Computed bulk modulus, mean nearest-neighbour distance and Young's modulus of crystals that contain lutetium

For 9 crystals that contain lutetium the bulk modulus, mean nearest-neighbour distance and Young's modulus were computed with MACE-MPA-0, using MACE, and the results are listed below.

| crystal | bulk modulus (GPa) | mean nearest-neighbour distance (Å) | Young's modulus (GPa) |
|---|---|---|---|
| LuSiO (R-3m) | 136.3 | 2.2464 | 200.3 |
| LuTaO4 (Pc) | 148.9 | 1.9686 | 166.2 |
| LuYB8 (Pmc2_1) | 189.6 | 1.8851 | 303.0 |
| LuNb2AlO8 (Cm) | 146.4 | 1.9324 | 139.9 |
| RbLuAsI (R3m) | 16.0 | 3.0650 | 17.2 |
| Ce2LuYO6 (Pm) | 120.1 | 2.2876 | 72.0 |
| LuMnHg2 (P4/mmm) | 63.1 | 2.9748 | 70.9 |
| LuPtBi (half-Heusler) | 105.2 | 2.8758 | 86.2 |
| LuAlSe3 (C2/m) | 48.3 | 2.5833 | 36.5 |

The largest mean nearest-neighbour distance in the table belongs to RbLuAsI (3.0650 Å), and the smallest to LuYB8 (1.8851 Å). The mean nearest-neighbour distance and the bulk modulus broadly run in opposite directions here. A larger mean nearest-neighbour distance usually means a lower bulk modulus, though not in every case. An example that does not fit is LuTaO4 against LuNb2AlO8: 1.9686 Å against 1.9324 Å in mean nearest-neighbour distance, but 148.9 GPa against 146.4 GPa in bulk modulus, so the bulk modulus of LuTaO4 is higher. These calculations do not show which of the crystals can be made in practice, and some are known only on paper.